For 13 crystals of space group P-4m2 that contain phosphorus we compute the lattice parameter a, elastic constant C33 and elastic constant C44 with GFN1-xTB, using tblite 0.8.0, and collect the results in the table below. We derive the mean atomic mass from the formula alone, not from the calculations.

| crystal | a (Å) | mean atomic mass (u) | C33 (GPa) | C44 (GPa) |
|---|---|---|---|---|
| In3AsP2 | 4.2445 | 80.2 | 81.64 | 24.3 |
| In6AsP5 | 4.2342 | 76.6 | 85.64 | 29.2 |
| AlIn5P6 | 4.1900 | 65.6 | 88.83 | 34.7 |
| AlIn3P4 | 4.1672 | 61.9 | 88.70 | 35.2 |
| GaInAsP | 4.1122 | 72.6 | 90.89 | 32.0 |
| AlInP2 | 4.0777 | 50.9 | 90.25 | 36.7 |
| AlGaIn2P4 | 4.0751 | 56.3 | 96.86 | 38.7 |
| Al4As3P | 3.9368 | 45.5 | 94.55 | 40.3 |
| Al4AsP3 | 3.9334 | 34.5 | 100.35 | 45.7 |
| Al6AsP5 | 3.9325 | 32.6 | 101.27 | 47.1 |
| Al3AsP2 | 3.9325 | 36.3 | 99.72 | 45.6 |
| AlB3P4 | 3.3854 | 22.9 | 237.44 | 87.3 |
| B2PN | 2.9288 | 16.7 | 456.56 | 220.5 |

On the whole, the lattice parameter a falls as the elastic constant C33 rises, although the trend admits exceptions. One exception concerns AlIn5P6 and AlIn3P4: AlIn5P6 has the higher elastic constant C33, 88.83 GPa compared with 88.70 GPa, but its lattice parameter a, 4.1900 Å, is larger than the 4.1672 Å of AlIn3P4.